Crystals of space group P3m1 that contain oxygen: mean nearest-neighbour distance, formation energy, density of states near the Fermi level and Fermi velocity

Listed below are the mean nearest-neighbour distance, formation energy, density of states near the Fermi level and Fermi velocity of 9 crystals of space group P3m1 that contain oxygen. All values were calculated with PBEsol using VASP.

```
crystal  mean nearest-neighbour distance (Å)  formation energy (eV/atom)  DOS within 0.2 eV of the Fermi level (states/eV per atom)  mean Fermi velocity (×10⁵ m/s)
GaAgSO                                  2.15                     -0.5535                                                        0.4                             2.6
TiTeO                                   2.26                     -1.7517                                                        0.7                             2.0
CoHgSeO                                 2.19                     -0.2761                                                        0.8                             3.8
In2CO                                   2.19                     -0.0935                                                        0.2                             4.3
Tl2CO                                   2.26                      0.5218                                                        0.2                             4.7
HfSnSO                                  2.46                     -1.5321                                                        0.7                             3.5
NbVCO                                   2.11                     -1.2201                                                        0.5                             3.0
GaCuTeO                                 2.16                     -0.4422                                                        0.5                             4.4
YAuO2                                   2.29                     -1.7096                                                        0.3                             4.0
```

A formation energy of 0.5218 eV/atom is calculated for Tl2CO, the highest value in the table. The lowest, -1.7517 eV/atom, belongs to TiTeO. The Fermi velocity mostly increases along with the formation energy. An exception is GaAgSO: its formation energy is higher than that of YAuO2 (-0.5535 eV/atom against -1.7096 eV/atom), yet its Fermi velocity is lower (2.6 ×10⁵ m/s against 4.0 ×10⁵ m/s). The mean formation energy is -0.2639 eV/atom for the 3 crystals that contain carbon and -1.0442 eV/atom for all others in the table.